Table of shear modulus and transverse speed of sound for crystals of space group Pm that contain oxygen

I ran PBEsol calculations in the unnamed plane-wave code for 13 crystals of space group Pm that contain oxygen, and the table collects the resulting shear modulus and transverse speed of sound.

| crystal | shear modulus (GPa) | transverse speed of sound (km/s) |
|---|---|---|
| WMoSn2O10 | 11.5 | 1.516 |
| HfGeSn2O8 | 44.4 | 2.605 |
| Mg4ZnCdO6 | 88.9 | 4.172 |
| La3YO6 | 38.1 | 2.418 |
| ZrHfTi2O8 | 23.4 | 2.505 |
| Lu3YO6 | 48.1 | 2.275 |
| BiSbAs2O8 | 26.4 | 2.147 |
| Y2Au2SO3 | 22.9 | 1.718 |
| Bi4IBr3O4 | 19.3 | 1.568 |
| Al2Cu2S3O | 35.8 | 2.961 |
| MgZnBi4O12 | 48.9 | 2.516 |
| TaSbO5 | 68.1 | 3.210 |
| LaLu2YO6 | 44.6 | 2.329 |

Looking at the transverse speed of sound, the range runs from 1.516 km/s for WMoSn2O10 up to 4.172 km/s for Mg4ZnCdO6. If you compare shear moduli and transverse speeds of sound, the crystals with the higher shear moduli mostly also have the higher transverse speeds of sound. Lu3YO6 goes against this. Its shear modulus is higher than that of Al2Cu2S3O (48.1 GPa against 35.8 GPa), yet its transverse speed of sound is lower (2.275 km/s against 2.961 km/s). It is worth remembering that a calculation of this type cannot say whether a crystal can be made. Some of the ones listed here exist only on paper.